## Table of defect formation energy and gap between filled and empty levels for point defects in crystals that contain oxygen

For 9 point defects in crystals that contain oxygen, the defect formation energy and gap between filled and empty levels were calculated with PBEsol using VASP 6.6.1, and the results are collected below.

| crystal | crystal structure | defect | defect formation energy (eV) | gap between filled and empty levels (eV) |
|---|---|---|---|---|
| GeSnO4 | Pmn2_1 | Sn-on-Ge antisite, cell of 24 atoms | 0.11 | 1.282 |
| SiO2 | P1 | O vacancy (site 5 of 8), cell of 23 atoms | 1.42 | 4.792 |
| MnGeO3 | R-3 | Ge vacancy, cell of 39 atoms | 2.00 | 0.419 |
| In2CdO4 | spinel | O vacancy, cell of 27 atoms | 3.70 | 0.199 |
| CdO | zinc blende | Cd interstitial, cell of 33 atoms | 3.76 | 0.000 |
| AlBiO3 | R3c | O vacancy, cell of 39 atoms | 4.99 | 0.832 |
| TiO2 | P4_2/mnm | Ti vacancy, −1% biaxial strain in the (001) plane, cell of 47 atoms | 5.50 | 0.000 |
| Zn2Al3GaO8 | R-3m | Zn vacancy, cell of 27 atoms | 6.50 | 0.000 |
| HfCdO3 | R3c | Hf vacancy, cell of 69 atoms | 17.11 | 0.000 |

Crystals with a higher defect formation energy tend to have a smaller gap between filled and empty levels. Exceptions exist. One is the O vacancy in AlBiO3, whose defect formation energy of 4.99 eV is higher than the 3.70 eV of the O vacancy in In2CdO4, while its gap between filled and empty levels of 0.832 eV is larger than the 0.199 eV of the O vacancy in In2CdO4. The defects are neutral, and their energies refer to atoms exchanged with the pure elements.